# Calculated mean nearest-neighbour distances for crystals that contain phosphorus

Quantum ESPRESSO 7.5 was used to calculate mean nearest-neighbour distances at the RPBE level for 13 crystals that contain phosphorus, and the table reports the values obtained. The mean atomic mass is not a calculated result. It follows directly from the chemical formula.

| crystal | structure | mean nearest-neighbour distance (Å) | mean atomic mass (u) |
|---|---|---|---|
| InP | zinc blende | 2.60 | 73 |
| TaNbP2 | P-6m2 | 2.55 | 84 |
| TaNbP2 | Imm2 | 2.55 | 84 |
| WP | wurtzite | 2.41 | 107 |
| GaP | zinc blende | 2.40 | 50 |
| P2Te | P6_3/mmc | 2.35 | 63 |
| In2PN | P-4m2 | 2.34 | 69 |
| In4PN3 | P-43m | 2.27 | 67 |
| WP2 | P6_3/mmc | 2.27 | 82 |
| Ga4PN3 | P-43m | 2.07 | 44 |
| Al4PN3 | P-43m | 2.01 | 23 |
| B2PN | R3m | 1.70 | 17 |
| B4PN3 | P-43m | 1.67 | 15 |

Of all entries, InP has the largest mean nearest-neighbour distance, 2.60 Å, and B4PN3 the smallest, 1.67 Å. In general, where the mean atomic mass is higher, the mean nearest-neighbour distance is larger too. Compare WP2 (mean atomic mass 82 u, mean nearest-neighbour distance 2.27 Å) with GaP (mean atomic mass 50 u, mean nearest-neighbour distance 2.40 Å). Here the crystal with the higher mean atomic mass has the smaller mean nearest-neighbour distance.